## Crystals that contain magnesium compared by density, volume per atom and band gap

Below are density, volume per atom and band gap of 10 crystals that contain magnesium. None of the values is measured. They were computed in GPAW with PBEsol. Mean atomic mass comes from the chemical formula, not from the calculations. These calculations do not show whether all of these crystals can be made. Some exist only on paper.

| crystal | structure | density (g/cm³) | mean atomic mass (u) | volume per atom (Å³) | band gap (eV) |
|---|---|---|---|---|---|
| Mg4GaRe | F-43m | 5.467 | 58.9 | 17.9 | 0.000 |
| MgVSbO6 | Cm | 4.636 | 32.6 | 11.7 | 1.867 |
| Mg4Ta2O9 | P-3c1 | 6.178 | 40.2 | 10.8 | 4.228 |
| CaMg2 | P6/mmm | 1.747 | 29.6 | 28.1 | 0.000 |
| MgPb3 | Cu3Au type | 9.656 | 161.5 | 27.8 | 0.000 |
| MgBi2 | Cmcm | 8.949 | 147.4 | 27.4 | 0.000 |
| MgPdTe4 | P2_1/c | 6.760 | 106.9 | 26.2 | 0.000 |
| Mg2InCuS4 | I-42m | 3.406 | 44.4 | 21.6 | 1.135 |
| MgHf2CdO6 | R3 | 8.040 | 59.0 | 12.2 | 3.582 |
| Mg2Zn4Te3S3 | P3m1 | 4.425 | 65.8 | 24.7 | 0.654 |

Sorting by volume per atom roughly reverses the order by band gap. The crystals with a larger volume per atom mostly show a smaller band gap. Not every pair fits. For Mg2Zn4Te3S3, the volume per atom is 24.7 Å³, larger than the 17.9 Å³ of Mg4GaRe. Its band gap of 0.654 eV is larger than the 0.000 eV of Mg4GaRe. The 3 crystals that contain oxygen have a mean band gap of 3.226 eV. The others average 0.256 eV.